### Films with (100) faces: calculated maximum atomic spin moment, mean nearest-neighbour distance and density of states near the Fermi level

The maximum atomic spin moment, mean nearest-neighbour distance and density of states near the Fermi level given below for 6 films with (100) faces were obtained from PBEsol calculations performed with Quantum ESPRESSO.

| crystal | crystal structure | film | max. spin moment of an atom (μB) | mean nearest-neighbour distance (Å) | DOS within 0.2 eV of the Fermi level (states/eV per atom) |
|---|---|---|---|---|---|
| MnGaNi2(100) | I4/mmm | 5.6 Å | 3.66 | 2.440 | 0.67 |
| FeNi3(100) | I4/mmm | 7.0 Å | 2.99 | 2.411 | 1.13 |
| FeCo(100) | Cmmm | 7.0 Å | 2.91 | 2.365 | 1.01 |
| TaVO4(100) | Cmmm | 6.6 Å | 1.10 | 1.877 | 0.31 |
| NaNiO2(100) | C2/m | 7.5 Å | 0.64 | 1.943 | 0.37 |
| TlFeNiS2(100) | I-4m2 | 5.5 Å | 0.41 | 2.284 | 0.51 |

There is a broad tendency for the density of states near the Fermi level to increase with the mean nearest-neighbour distance: entries with a larger mean nearest-neighbour distance mostly show a higher density of states near the Fermi level. The trend does not hold for MnGaNi2(100) and FeNi3(100). The mean nearest-neighbour distance is larger for MnGaNi2(100) (2.440 Å) than for FeNi3(100) (2.411 Å), but the density of states near the Fermi level of MnGaNi2(100), 0.67 states/eV per atom, is lower than the 1.13 states/eV per atom of FeNi3(100). FeNi3(100) shows the highest density of states near the Fermi level of all entries, 1.13 states/eV per atom. At the other end of the range lies TaVO4(100), with 0.31 states/eV per atom.